**Maximum shift of a host atom and defect formation energy for a set of point defects in crystals that contain silicon**

This table gathers calculated values of maximum shift of a host atom and defect formation energy for 6 point defects in crystals that contain silicon. The calculations used PBE and were run in ABINIT.

| crystal | crystal structure | defect | max. shift of a host atom (Å) | defect formation energy (eV) |
|---|---|---|---|---|
| Si3N4 | I-43d | N vacancy, cell of 27 atoms | 0.1 | 5.16 |
| SiC | P6_3mc | Si vacancy (site 1 of 3), cell of 47 atoms | 0.3 | 6.76 |
| SiC2 | P3m1 | C vacancy (site 1 of 4), −1.2% biaxial strain in the (0001) plane, cell of 23 atoms | 0.3 | 1.83 |
| Ta2Si | antifluorite | Si vacancy, cell of 23 atoms | 0.5 | 2.44 |
| ZrTaSi2 | R-3m | H interstitial, cell of 29 atoms | 0.6 | 0.52 |
| ZnSiH6 | Imma | Si vacancy, cell of 31 atoms | 1.4 | -0.20 |

Crystals with a larger maximum shift of a host atom tend to have a lower defect formation energy. The trend does not hold for the Si vacancy in SiC and the N vacancy in Si3N4. Although the Si vacancy in SiC has the larger maximum shift of a host atom (0.3 Å versus 0.1 Å), its defect formation energy of 6.76 eV is higher than the 5.16 eV of the N vacancy in Si3N4. The Si vacancy in ZnSiH6 shows the largest maximum shift of a host atom in the table, at 1.4 Å, while the N vacancy in Si3N4 shows the smallest, at 0.1 Å.

We consider neutral defects only, and their energies assume atoms are exchanged with the pure elements.